**Crystals that contain silver: elastic constant C12 and elastic constant C11**

For 11 crystals that contain silver we now have elastic constant C12 and elastic constant C11, calculated at the SevenNet-0 level in SevenNet. They are all in the table.

| crystal | structure | C12 (GPa) | C11 (GPa) |
|---|---|---|---|
| LiAg | CsCl type | 39.5 | 41.9 |
| Ga2CuAgSe4 | I-4 | 45.3 | 66.9 |
| Mg2GaAgS4 | I-42m | 46.2 | 69.0 |
| K2CoAgF6 | Fm-3m | 28.1 | 70.1 |
| NaAg4Sn2 | R-3m | 52.3 | 87.4 |
| Mg2CuAgAs2 | P-4m2 | 69.8 | 100.7 |
| Li3AgO3 | P4_2/mnm | 43.9 | 114.3 |
| Ti2Cu3Ag | P3m1 | 127.7 | 129.8 |
| AlAgSeO | R3m | 99.1 | 159.6 |
| InAg5AsO6 | P312 | 91.9 | 162.9 |
| Co2NiAg | P4mm | 86.8 | 225.5 |

The elastic constant C11 runs from 41.9 GPa for LiAg up to 225.5 GPa for Co2NiAg. In most cases the crystal with the higher elastic constant C12 also has the higher elastic constant C11. Not every pair follows it. For Ti2Cu3Ag the elastic constant C12 is 127.7 GPa and for Co2NiAg it is 86.8 GPa, but the elastic constant C11 of Ti2Cu3Ag (129.8 GPa) is lower than that of Co2NiAg (225.5 GPa). Ga2CuAgSe4 and K2CoAgF6 are another exception: Ga2CuAgSe4 has the higher elastic constant C12 (45.3 GPa against 28.1 GPa), yet its elastic constant C11 is lower than that of K2CoAgF6 (66.9 GPa against 70.1 GPa). Among the crystals, 3 contain oxygen. Their mean elastic constant C11 is 145.6 GPa, against 98.9 GPa for the remaining ones.